**Crystals of space group I-4m2 and their formation energy and volume per atom**

Here we collect 12 crystals of space group I-4m2. For each one the table gives the formation energy and volume per atom, calculated with PBE+D3 using CP2K.

```
crystal      formation energy (eV/atom)  volume per atom (Å³)
LaGa3Cu                          -0.555                  19.0
Mg4SbBr2N                        -0.713                  21.5
Al2GaAs2P                        -0.502                  22.4
GaIn2P3                          -0.306                  24.2
Al3Ga4BiAs6                      -0.323                  24.6
AlGa2BiAs2                       -0.236                  26.2
MgCd2Se3                         -0.813                  28.1
Zn2HgTe2Se                       -0.453                  28.8
MgZn2Te3                         -0.558                  30.5
Cd2HgTe2Se                       -0.452                  33.1
MgCd2Te3                         -0.554                  34.9
CdHg2Te3                         -0.313                  35.4
```

The formation energy ranges from -0.813 eV/atom for MgCd2Se3 up to -0.236 eV/atom for AlGa2BiAs2. Knowing the formation energy of one of these crystals tells you little about its volume per atom.